## Calculated Poisson's ratio and transverse speed of sound for crystals of two elements

None of the numbers in this table were measured. They are the Poisson's ratio and transverse speed of sound of 15 crystals of two elements, computed with r2SCAN in VASP.

\begin{tabular}{lrrr}
\hline
crystal & structure & Poisson's ratio & transverse speed of sound (km/s) \\
\hline
SiGe7 & P-43m & 0.1949 & 3.416 \\
Sc2Se3 & Immm & 0.2267 & 2.812 \\
ZrC & rock salt & 0.2016 & 5.123 \\
CaPb3 & Cu3Au type & 0.3163 & 1.389 \\
PtSi & wurtzite & 0.4537 & 1.070 \\
EuB6 & Pm-3m & 0.2075 & 4.791 \\
SiO2 & P3\_221 & 0.0867 & 4.109 \\
HfAs & rock salt & 0.2848 & 2.535 \\
GaF3 & R-3c & 0.1084 & 3.385 \\
SrIn2 & P6/mmm & 0.2313 & 1.784 \\
WSe3 & P6/mmm & 0.2783 & 2.464 \\
ThSn3 & Cu3Au type & 0.3210 & 1.813 \\
PdGe & Pnma & 0.3310 & 2.404 \\
PtSe & rock salt & 0.3793 & 1.758 \\
MnF2 & P4\_2/mnm & 0.3669 & 2.722 \\
\hline
\end{tabular}

Of all the crystals in the table, PtSi has the highest Poisson's ratio, at 0.4537, and SiO2 has the lowest, at 0.0867. Crystals with a higher transverse speed of sound tend to have a lower Poisson's ratio. One exception is MnF2. Its transverse speed of sound of 2.722 km/s is higher than the 1.784 km/s of SrIn2, but its Poisson's ratio, at 0.3669, is higher than that of SrIn2, at 0.2313. SrIn2 and PtSe are a near match in transverse speed of sound (1.784 km/s and 1.758 km/s) but not in Poisson's ratio, which is 0.2313 for SrIn2 and 0.3793 for PtSe.